The table lists the bulk modulus and Debye temperature of 11 crystals of three elements, calculated with PBEsol in VASP.

| crystal | structure | bulk modulus (GPa) | elastic Debye temperature (K) |
|---|---|---|---|
| Ti3AlC | Pm-3m | 162.7 | 686 |
| AlCo3C | Pm-3m | 256.7 | 649 |
| AlGaH6 | Imma | 33.0 | 585 |
| Al2RhRu | Heusler | 218.7 | 554 |
| V2WMo | Heusler | 253.8 | 349 |
| Mg6SbAs3 | R-3m | 48.4 | 337 |
| HfIrSb | half-Heusler | 171.9 | 292 |
| Ba2SO | P4/mmm | 54.7 | 273 |
| K7NaSe4 | P-43m | 18.0 | 185 |
| In3Cu5O4 | C2 | 32.3 | 135 |
| CsKBr2 | P4/mmm | 13.6 | 134 |

There is a tendency for the Debye temperature to be higher in crystals whose bulk modulus is higher. HfIrSb has a higher bulk modulus than AlGaH6 (171.9 GPa against 33.0 GPa), but its Debye temperature is lower (292 K against 585 K). The same kind of exception occurs for V2WMo and Ti3AlC. Although V2WMo has the higher bulk modulus of the two (253.8 GPa against 162.7 GPa), its Debye temperature is lower: 349 K against 686 K.